### Calculated minimum direct gaps of crystals that contain selenium

For 8 crystals that contain selenium, the table shows minimum direct gaps. These are results of TPSS calculations run in VASP. Relaxation of the structures was done first, with r2SCAN+rVV10. Mean atomic mass is not a calculated result. It follows from the formula.

| crystal | structure | mean atomic mass (u) | minimum direct gap (eV) |
|---|---|---|---|
| Mo4Te7Se | Cm | 113 | 0.92 |
| TiSn2Se4S2 | P-3m1 | 74 | 0.24 |
| GeBi2Se4 | R3m | 115 | 0.40 |
| GeSe | Pnma | 76 | 0.90 |
| W2TeSe3 | P3m1 | 122 | 1.06 |
| Pb2SeS | P4/nmm | 131 | 0.34 |
| Sn2SeS | Pmn2_1 | 87 | 0.96 |
| W4Te7Se | Cm | 142 | 0.89 |

There is no clear relation between the minimum direct gap and the mean atomic mass in this table. The minimum direct gap hardly differs between GeSe and W4Te7Se, 0.90 eV and 0.89 eV. Their mean atomic mass does: 76 u and 142 u.